# Minimum direct gaps of crystals that contain antimony

Listed here are 9 crystals that contain antimony with their minimum direct gaps. The values come from calculations with PBEsol, run in SIESTA 5.4.2. Structural relaxation preceded these calculations and was done with r2SCAN. Mean atomic masses in the table come directly from the formulas, not from the calculations.

| crystal | minimum direct gap (eV) | mean atomic mass (u) |
|---|---|---|
| Nb2VSbO10 (Pm) | 1.09 | 37.04 |
| Al3Ga4Sb7 (R3m) | 0.38 | 86.58 |
| Al2Ga3Sb5 (Imm2) | 0.55 | 87.19 |
| ScAl2GaSb4 (Cm) | 0.80 | 81.96 |
| CaAlSbO (P6_3mc) | 1.37 | 51.20 |
| Al7Sb6As (R3m) | 0.49 | 71.03 |
| TaNbSb2O10 (Pm) | 1.69 | 48.38 |
| NaSb (P2_1/c) | 0.60 | 72.38 |
| Ga3SbAsP (Cm) | 0.41 | 72.80 |

Crystals with a larger minimum direct gap tend to have a lower mean atomic mass. Against the trend, ScAl2GaSb4 combines a larger minimum direct gap than Al7Sb6As (0.80 eV versus 0.49 eV) with a higher mean atomic mass (81.96 u versus 71.03 u).

Whether each of these crystals can actually be made is not shown by such calculations. Some of them exist only on paper.